A table of defect formation energy and maximum shift of a host atom for point defects in crystals that contain osmium

Collected here are 7 point defects in crystals that contain osmium together with their defect formation energy and maximum shift of a host atom, as calculated in the unnamed plane-wave code with PBE.

| crystal | crystal structure | defect | defect formation energy (eV) | max. shift of a host atom (Å) |
|---|---|---|---|---|
| FeNi6Os | C2/m | Fe-on-Os antisite, cell of 32 atoms | -0.7 | 0.0 |
| Ba2NaOsO6 | Fm-3m | H interstitial, cell of 31 atoms | -0.4 | 0.6 |
| Al13Os4 | C2/m | Os-on-Al antisite (site 5 of 7), cell of 34 atoms | 0.7 | 0.2 |
| EuOs4Sb12 | Im-3 | Os-on-Sb antisite, cell of 34 atoms | 1.9 | 0.4 |
| Al2Os | I4/mmm | Os vacancy, −1.6% biaxial strain in the (001) plane, cell of 26 atoms | 2.5 | 0.1 |
| LaOs4As12 | Im-3 | As vacancy, cell of 33 atoms | 2.9 | 0.2 |
| Os | hcp | Os vacancy, cell of 35 atoms | 3.1 | 0.0 |

In this table, the defect formation energy and the maximum shift of a host atom show no clear relation to each other.

Here the defects carry no charge, and the energies refer to exchanging atoms with the pure elements.